The table lists the band gap and volume per atom of 15 crystals of space group P-3m1 that contain fluorine, calculated with r2SCAN in VASP.

```
crystal  band gap (eV)  volume per atom (Å³)
Ca2AsF            0.37                23.839
Ca2PF             0.72                22.547
Ba2NF             1.83                22.172
Cs2ZrF6           7.63                19.516
Cs2PtF6           3.12                18.604
Cs2TiF6           5.51                18.358
Rb2ZrF6           7.53                17.154
TiTl2F6           4.03                16.024
Rb2TiF6           5.48                15.934
Ca2NF             1.94                15.691
K2PtF6            3.02                14.595
K2IrF6            0.00                14.554
Ag8O3F            0.00                14.390
LuF3              7.24                13.903
Cd2HgF6           2.49                13.545
```

No consistent relation between the band gap and the volume per atom is apparent here. Down one group of the periodic table, the series Ca2NF 15.691 Å³, Ca2PF 22.547 Å³, Ca2AsF 23.839 Å³ shows a volume per atom that rises step by step. Crystals that contain calcium, 3 in number, average a volume per atom of 20.692 Å³. The rest average 16.562 Å³.